The values below are formation energy and Fermi velocity of 12 crystals with the antifluorite structure, computed with PBE as implemented in Quantum ESPRESSO 7.5.

| crystal | formation energy (eV/atom) | mean Fermi velocity (×10⁵ m/s) |
|---|---|---|
| In2Au | −0.240 | 11.6 |
| Al2Cu | −0.192 | 11.4 |
| Ga2Au | −0.242 | 11.2 |
| Al2Au | −0.431 | 10.9 |
| Al2Pt | −0.880 | 9.9 |
| Mg2Sb | −0.153 | 7.5 |
| Pd2Si | −0.612 | 7.2 |
| Al2Mo | 0.444 | 3.9 |
| Al2W | 0.666 | 3.8 |
| Ti2Co | −0.030 | 2.8 |
| Fe2Ni | 0.463 | 2.6 |
| Ag2Ru | 1.056 | 2.6 |

The formation energy generally runs against the Fermi velocity: a higher Fermi velocity mostly comes with a lower formation energy. Against this tendency, In2Au combines a higher Fermi velocity than Al2Pt (11.6 ×10⁵ m/s against 9.9 ×10⁵ m/s) with a formation energy that is higher (−0.240 eV/atom against −0.880 eV/atom).